## Table: volume per atom and formation energy for crystals that contain phosphorus

In this table you will find 12 crystals that contain phosphorus. I computed their volume per atom and formation energy with SevenNet-0+D3(BJ), running SevenNet. Unlike the other values, the mean atomic mass follows from the chemical formula and not from the calculations.

```
crystal	structure	volume per atom (Å³)	formation energy (eV/atom)	mean atomic mass (u)
Li6PIO5	F-43m	11.395	-2.210	22
Al2AsPO8	P222	14.385	-2.001	24
Al2BP3	Pm	17.049	-0.341	26
GaPO4	P3_121	12.950	-2.185	27
Li3PSeS3	Cm	19.259	-0.961	28
Al2PCl	Pmn2_1	23.587	-0.569	30
ZnCdP2O6	R3	14.960	-1.516	34
Al2AsP	P-4m2	21.475	-0.512	40
ZnP2	P2_1/c	19.054	-0.222	42
Al5As4P	R3m	22.223	-0.462	47
AlIn2PN2	Cm	16.927	-0.226	53
Sr2ZnBiP	P2_1/m	30.286	-0.832	96
```

Of the crystals in the table, Sr2ZnBiP has the largest volume per atom (30.286 Å³) and Li6PIO5 the smallest (11.395 Å³). As a rough rule, the larger the volume per atom, the higher the mean atomic mass, with some exceptions. Not every pair fits. For Al2PCl and AlIn2PN2 the volume per atom is 23.587 Å³ and 16.927 Å³, the mean atomic mass 30 u and 53 u, so Al2PCl has the lower mean atomic mass in spite of its larger volume per atom. Among the 4 crystals that contain oxygen, the volume per atom averages 13.422 Å³. Among the others it averages 21.233 Å³.